A survey of crystals of space group P3m1 by calculated minimum direct gaps

Calculations with HSE06@PBE in GPAW supply the minimum direct gaps of the 9 crystals of space group P3m1 gathered in the following table. Before these calculations, the structures were relaxed with another method, r2SCAN+D3(BJ). Mean atomic masses are taken from the formula rather than from the calculations.

| crystal | mean atomic mass (u) | minimum direct gap (eV) |
|---|---|---|
| GaIn3Te4 | 115.6 | 0.71 |
| In4TeSe2S | 97.1 | 0.84 |
| Ga4TeSe2S | 74.6 | 1.04 |
| Sn4TeSe4S3 | 84.5 | 1.35 |
| Sn2Se3S | 84.4 | 1.60 |
| Sn5Se7S3 | 82.8 | 1.64 |
| W2SeS3 | 90.5 | 1.90 |
| Al4TeSe2S | 53.2 | 2.03 |
| Al8Se5S3 | 44.2 | 3.10 |

Crystals with a larger minimum direct gap mostly have a lower mean atomic mass. Against this tendency, W2SeS3 has a larger minimum direct gap than Ga4TeSe2S (1.90 eV against 1.04 eV) but a higher mean atomic mass (90.5 u against 74.6 u). In the series Al4TeSe2S 2.03 eV, Ga4TeSe2S 1.04 eV, In4TeSe2S 0.84 eV, the minimum direct gap decreases steadily from one member to the next. The 5 crystals that contain tellurium have a mean minimum direct gap of 1.19 eV, the others one of 2.06 eV. Between GaIn3Te4 and Al8Se5S3 lies the full spread in minimum direct gap, from 0.71 eV to 3.10 eV. Not all of these crystals are necessarily makeable, and calculations of this kind do not settle the question. Some exist only on paper.